Calculated band gap, electron affinity and ionisation energy, films that contain gallium

This table holds band gap, electron affinity and ionisation energy of 16 films that contain gallium. None of it is measured. I calculated everything with HSE06@PBE in GPAW 26.7.0. All structures had been relaxed with r2SCAN first.

| crystal | crystal structure | film | band gap (eV) | electron affinity (eV) | ionisation energy (eV) |
|---|---|---|---|---|---|
| AlGa2As2P(010) | Cm | 5.9 Å | 1.0 | 4.7 | 5.695 |
| Ga6Sb2AsP3(100) | C2 | 6.1 Å | 1.0 | 4.5 | 5.512 |
| Al2GaAsP2(010) | Imm2 | 5.9 Å | 1.1 | 4.8 | 5.890 |
| GaTlTe2(100) | I4/mcm | 12.5 Å | 1.1 | 4.6 | 5.692 |
| Al4GaP5(100) | Imm2 | 5.8 Å | 1.1 | 4.9 | 6.020 |
| Ga5P4N(100) | Imm2 | 5.6 Å | 1.4 | 4.5 | 5.907 |
| AlGa4As5(010) | Cm | 8.1 Å | 1.7 | 3.7 | 5.448 |
| GaAgO2(11-20) | R-3m | 9.0 Å | 1.9 | 4.3 | 6.242 |
| Li3AlGa2Se3S3(010) | Cm | 16.5 Å | 2.0 | 4.0 | 6.018 |
| AlGa4P5(100) | Imm2 | 7.8 Å | 2.0 | 3.9 | 5.900 |
| AlGaInAs3(11-20) | P3m1 | 4.2 Å | 2.4 | 3.3 | 5.747 |
| Al2GaAs3(11-20) | P3m1 | 4.0 Å | 2.6 | 3.4 | 5.934 |
| Ga3AlAs4(11-20) | P3m1 | 4.0 Å | 2.6 | 3.4 | 5.978 |
| AlGaS3(010) | Cc | 12.8 Å | 3.2 | 4.0 | 7.165 |
| Al2GaB3N6(10-10) | P31m | 8.6 Å | 3.9 | 2.1 | 6.026 |
| Li3Al2GaO6(010) | C2/m | 8.5 Å | 5.1 | 2.2 | 7.340 |

- Mean band gap: 1.3 eV for the 6 crystals that contain phosphorus, 2.6 eV for the rest.
- Crystals with a larger band gap mostly have a smaller electron affinity.
- Compare AlGaS3(010) and AlGaInAs3(11-20). The band gap of AlGaS3(010) is larger (3.2 eV against 2.4 eV), but its electron affinity, 4.0 eV, is larger than that of AlGaInAs3(11-20), 3.3 eV.
- A further case is Al2GaAsP2(010) and Ga6Sb2AsP3(100). Al2GaAsP2(010) has a larger band gap than Ga6Sb2AsP3(100) (1.1 eV vs. 1.0 eV), while its electron affinity is larger (4.8 eV vs. 4.5 eV).